# Films with (11-20) faces that contain oxygen, surface energy and mean nearest-neighbour distance

Values for surface energy and mean nearest-neighbour distance of 12 films with (11-20) faces that contain oxygen come from SevenNet-l3i5 calculations run in SevenNet 0.13.0.

```
crystal           crystal structure   film  surface energy (J/m²)  mean nearest-neighbour distance (Å)
MgSiO3(11-20)                   R-3  7.1 Å                    1.3                                 1.78
Al2CuAgO4(11-20)              P-6m2  4.4 Å                    1.2                                 1.85
MgGeO3(11-20)                   R-3  9.9 Å                    1.3                                 1.90
ScInCu2O4(11-20)              P-3m1  4.9 Å                    0.9                                 1.90
ScAlO3(11-20)                   R3c  7.6 Å                    1.4                                 1.90
AlInO3(11-20)                   R3c  7.7 Å                    1.2                                 1.91
LiTaO3(11-20)                   R3c  7.7 Å                    1.2                                 1.92
ScInO3(11-20)                   R3c  8.1 Å                    1.2                                 2.07
BaHgO2(11-20)                  R-3m  8.4 Å                    0.3                                 2.15
CdO(11-20)                 wurtzite  5.4 Å                    0.7                                 2.15
La2SO2(11-20)                 P-3m1  6.0 Å                    0.8                                 2.43
Cs2O(11-20)                    R-3m  6.4 Å                    0.2                                 2.64
```

Where the mean nearest-neighbour distance is larger, the surface energy is mostly lower. LiTaO3(11-20) and ScInCu2O4(11-20) go against this: LiTaO3(11-20) has the larger mean nearest-neighbour distance (1.92 Å vs 1.90 Å), yet its surface energy is higher (1.2 J/m² vs 0.9 J/m²). The mean nearest-neighbour distance ranges from 1.78 Å for MgSiO3(11-20) to 2.64 Å for Cs2O(11-20).